The calculated volume per atom, maximum atomic spin moment and formation energy of a set of crystals of space group P-3m1 that contain fluorine

The table brings together 11 crystals of space group P-3m1 that contain fluorine and their volume per atom, maximum atomic spin moment and formation energy, every figure the result of a calculation with PBE+U, run in VASP.

| crystal | volume per atom (Å³) | max. spin moment of an atom (μB) | formation energy (eV/atom) |
|---|---|---|---|
| V2MnCu6F18 | 13.03 | 4.67 | −2.252 |
| Fe2CoF9 | 14.49 | 4.39 | −2.514 |
| CrTl2O2F | 15.50 | 3.04 | −1.677 |
| K6TiMn2F18 | 17.99 | 2.98 | −3.071 |
| Li6TiMn2F18 | 10.86 | 2.97 | −3.067 |
| Na6TiMn2F18 | 13.84 | 2.97 | −3.021 |
| CrAl2F9 | 12.88 | 2.88 | −3.594 |
| CoCu2F6 | 12.17 | 2.85 | −1.922 |
| AlNi2F9 | 13.13 | 2.35 | −2.523 |
| Na2NiO2F | 10.97 | 1.48 | −1.854 |
| Na2CoO2F | 10.35 | 0.00 | −2.003 |

Where the volume per atom is larger, the maximum atomic spin moment is usually larger as well. The trend is not without exceptions. The volume per atom of AlNi2F9 is larger than that of Li6TiMn2F18, 13.13 Å³ compared with 10.86 Å³, but the maximum atomic spin moment of AlNi2F9 is smaller: 2.35 μB against 2.97 μB. Averaged over the 3 crystals that contain sodium, the volume per atom is 11.72 Å³. For the others, it is 13.76 Å³. With a volume per atom of 13.03 Å³, V2MnCu6F18 nearly matches AlNi2F9 at 13.13 Å³, yet the two part company on maximum atomic spin moment, with 4.67 μB and 2.35 μB.